# Mean nearest-neighbour distance and bulk modulus of crystals of four elements

For 7 crystals of four elements, the mean nearest-neighbour distance and bulk modulus were computed at the SevenNet-l3i5 level in SevenNet and are listed here.

<table>
<tr><th>crystal</th><th>structure</th><th>mean nearest-neighbour distance (Å)</th><th>bulk modulus (GPa)</th></tr>
<tr><td>K2Na2I2O</td><td>I4/mmm</td><td>2.616</td><td>17</td></tr>
<tr><td>Mg4TiSiO8</td><td>P3m1</td><td>1.835</td><td>105</td></tr>
<tr><td>ZrTi2Pb3O9</td><td>P-3m1</td><td>2.109</td><td>112</td></tr>
<tr><td>Sr2ZrTiO6</td><td>Fm-3m</td><td>2.165</td><td>160</td></tr>
<tr><td>TaNbV2P4</td><td>Cm</td><td>2.449</td><td>166</td></tr>
<tr><td>SiGe2SnO8</td><td>Immm</td><td>1.862</td><td>196</td></tr>
<tr><td>TiNbCo8W2</td><td>P3m1</td><td>2.452</td><td>238</td></tr>
</table>

Sorting the crystals by mean nearest-neighbour distance did not bring the bulk modulus into any clear order.